Table of densities of states at the Fermi level for crystals that contain selenium

Below you'll find 10 crystals that contain selenium with their densities of states at the Fermi level. These are calculated values. The method was PBE, run in VASP. The mean atomic mass was not calculated. It is read off from the formula of each crystal.

```
crystal            mean atomic mass (u)  DOS at the Fermi level (states/eV per atom)
MgCuSe2 (P3m1)                    61.45                                         0.61
AuSbSe2 (C2/m)                   119.17                                         0.25
ZrHf2Se6 (Immm)                  102.45                                         0.27
LiAuSe2 (C2/c)                    90.46                                         0.14
In2CdSe4 (I-4m2)                  93.99                                         0.34
InGeBiSe4 (I-4m2)                101.76                                         0.22
YSe (rock salt)                   83.94                                         0.54
NbBiSe4 (Cmmm)                   102.96                                         0.25
NbPSe4 (Cmmm)                     73.29                                         0.38
La2ZnNiSe6 (R-3)                  87.57                                         0.56
```

Crystals with a higher density of states at the Fermi level mostly have a lower mean atomic mass. It is a tendency, not a strict rule. ZrHf2Se6 is one case that doesn't fit. Its density of states at the Fermi level of 0.27 states/eV per atom is higher than the 0.14 states/eV per atom of LiAuSe2. Its mean atomic mass of 102.45 u is higher than the 90.46 u of LiAuSe2.

Likewise, La2ZnNiSe6 and NbPSe4 do not follow it. For density of states at the Fermi level, La2ZnNiSe6 comes out at 0.56 states/eV per atom and NbPSe4 at 0.38 states/eV per atom, so La2ZnNiSe6 has the higher density of states at the Fermi level. For mean atomic mass, La2ZnNiSe6 gives 87.57 u and NbPSe4 gives 73.29 u, so the mean atomic mass of La2ZnNiSe6 is higher. The density of states at the Fermi level ranges from 0.14 states/eV per atom for LiAuSe2 to 0.61 states/eV per atom for MgCuSe2.